## Table of ionisation energy, minimum direct gap and electron affinity for films with (11-20) faces

This exercise uses 17 films with (11-20) faces. Their ionisation energy, minimum direct gap and electron affinity come from calculations with r2SCAN in the unnamed plane-wave code. Before these calculations, the structures had been relaxed with PBE.

| crystal | crystal structure | film | ionisation energy (eV) | minimum direct gap (eV) | electron affinity (eV) |
|---|---|---|---|---|---|
| LiGaTe2(11-20) | R3m | 6.6 Å | 5.666 | 1.36 | 4.31 |
| GaInBAs3(11-20) | P3m1 | 5.9 Å | 5.018 | 0.50 | 4.65 |
| Ga2SbAs(11-20) | R3m | 8.5 Å | 4.964 | 1.13 | 3.95 |
| Si4Ge2SnC3(11-20) | R3m | 3.5 Å | 4.818 | 0.83 | 4.07 |
| GaIn4Sb5(11-20) | R3m | 4.6 Å | 5.047 | 1.56 | 3.79 |
| Al4SiC2(11-20) | R-3m | 3.6 Å | 4.564 | 1.42 | 3.61 |
| LaAgO2(11-20) | P6_3/mmc | 7.7 Å | 4.438 | 2.82 | 1.62 |
| Al2Ga2InSb5(11-20) | R3m | 4.5 Å | 5.185 | 1.60 | 3.78 |
| CdHgS2(11-20) | P3m1 | 6.3 Å | 6.189 | 1.95 | 4.24 |
| ZnCdSe2(11-20) | R3m | 4.2 Å | 6.090 | 2.49 | 3.60 |
| Sn4PbTe2S3(11-20) | R3m | 4.3 Å | 4.853 | 1.42 | 3.44 |
| Pb4SeS3(11-20) | R-3m | 10.7 Å | 4.581 | 0.43 | 4.16 |
| Si2GeSn(11-20) | P3m1 | 8.2 Å, H-capped | 4.814 | 1.72 | 3.28 |
| KBrO3(11-20) | R3m | 15.1 Å | 6.692 | 4.56 | 2.13 |
| GaAlSb2(11-20) | R3m | 11.0 Å | 4.903 | 0.88 | 4.08 |
| CdHgTeSe(11-20) | P3m1 | 4.5 Å | 5.738 | 2.14 | 3.60 |
| MgZn3Se2S2(11-20) | P3m1 | 8.0 Å | 6.265 | 2.84 | 3.42 |

The minimum direct gap and the electron affinity mostly move in opposite ways. A crystal with a larger minimum direct gap usually has a smaller electron affinity. CdHgS2(11-20) has a larger minimum direct gap than Al4SiC2(11-20) (1.95 eV against 1.42 eV). Yet its electron affinity is larger: 4.24 eV against 3.61 eV. Another exception is LiGaTe2(11-20) compared with Si4Ge2SnC3(11-20). Its minimum direct gap is larger: 1.36 eV, while Si4Ge2SnC3(11-20) has 0.83 eV. Still, its electron affinity of 4.31 eV is larger than the 4.07 eV of Si4Ge2SnC3(11-20). A similar minimum direct gap does not mean a similar electron affinity. LaAgO2(11-20) and MgZn3Se2S2(11-20) show this. Their minimum direct gap values are 2.82 eV and 2.84 eV. Their electron affinity values are 1.62 eV and 3.42 eV. GaInBAs3(11-20) has the largest electron affinity in the table, 4.65 eV. The smallest electron affinity belongs to LaAgO2(11-20), with 1.62 eV.